# Crystals that contain copper compared by densities of states near the Fermi level

The rows hold 10 crystals that contain copper. Their densities of states near the Fermi level are calculated values, obtained with r2SCAN+rVV10 in VASP 6.6.1. The geometries come from an earlier relaxation with PBE. The mean atomic masses need no calculation. The formulas fix them.

```
crystal   structure  mean atomic mass (u)  DOS within 0.2 eV of the Fermi level (states/eV per atom)
RbTaCuN2      P-4m2                  71.6                                                      0.560
AlCu2Sb      Pmn2_1                  69.0                                                      0.297
CuSbSe2         R3m                  85.8                                                      0.425
TiCu           R-3m                  55.7                                                      1.191
CoCu2Au       F-43m                  95.7                                                      0.379
Cu2GeSe3       Imm2                  72.8                                                      0.152
TiZnNiCu       P4mm                  58.9                                                      0.631
CaCuO2       P4/mmm                  33.9                                                      0.178
CuSbTe2         R3m                 110.1                                                      0.320
Cu2NCl        P-4m2                  44.1                                                      0.439
```

No clear link between mean atomic mass and density of states near the Fermi level appears here.